The band gaps of 10 crystals that contain indium follow. They were calculated with FLEUR, using PBEsol. Unlike the other columns, the mean atomic mass follows from the formula.

| crystal | structure | mean atomic mass (u) | band gap (eV) |
|---|---|---|---|
| In2Ag9Bi | P2/m | 117.5 | 0.000 |
| Zr4In2CN | P-3m1 | 77.6 | 0.000 |
| Sc2InB2N5 | R-3m | 29.6 | 0.435 |
| InAg2Au | P-6m2 | 131.9 | 0.000 |
| ScIn3 | Cu3Au type | 97.4 | 0.000 |
| YInN2 | C2/m | 57.9 | 0.557 |
| AlGaIn2N4 | P3m1 | 47.8 | 0.622 |
| In2Ag5Au | C222 | 120.7 | 0.000 |
| Rb2InAgF6 | Fm-3m | 50.8 | 1.559 |
| Sc2AlInN4 | R-3m | 36.0 | 1.313 |

There is a negative tendency. Where the band gap is larger, the mean atomic mass is mostly lower. Compare Rb2InAgF6 and Sc2InB2N5. The band gap of Rb2InAgF6 is larger: 1.559 eV against 0.435 eV. But its mean atomic mass is higher: 50.8 u against 29.6 u.